The table lists the maximum atomic spin moment and maximum gap near the Fermi level of 15 point defects in crystals that contain oxygen, which we calculate with HSE06@PBE in GPAW. Before these calculations, we relax the crystal structures with r2SCAN.

| crystal | crystal structure | defect | max. spin moment of an atom (μB) | max. gap near the Fermi level (eV) |
|---|---|---|---|---|
| LaAlO3 | Cmcm | Ge-doped, cell of 30 atoms | 0.176 | 2.814 |
| Al2SiGeO7 | Cm | Sb-doped, cell of 44 atoms | 0.190 | 2.338 |
| YAlO3 | R32 | Ge-doped, cell of 40 atoms | 0.229 | 2.530 |
| CsClO3 | R3m | S-doped, cell of 35 atoms | 0.234 | 3.350 |
| NbSbO4 | Pna2_1 | 25% Sn | 0.257 | 1.708 |
| SiGeO4 | Cm | 25% B | 0.260 | 4.652 |
| SrWO4 | I4_1/a | P-doped, cell of 24 atoms | 0.260 | 1.831 |
| K2TaSbO6 | P4/mmm | 3.33% N | 0.266 | 1.711 |
| Li3PO4 | Pmn2_1 | N-doped, cell of 32 atoms | 0.274 | 4.062 |
| In2Ge2O7 | C2/m | N-doped, cell of 33 atoms | 0.301 | 2.993 |
| ZrSiGeSnO8 | Pm | 6.25% N | 0.311 | 2.914 |
| BaO2 | I4/mmm | Y-doped, cell of 24 atoms | 0.333 | 3.031 |
| Rb2MoO4 | C2/m | Cl-doped, cell of 28 atoms | 0.629 | 3.451 |
| LuYTa2O8 | C2 | Mo-doped, cell of 24 atoms | 0.759 | 2.655 |
| MoPO5 | P4/n | 5% N | 0.808 | 1.756 |

Comparing the maximum gap near the Fermi level with the maximum atomic spin moment, we see no consistent pattern.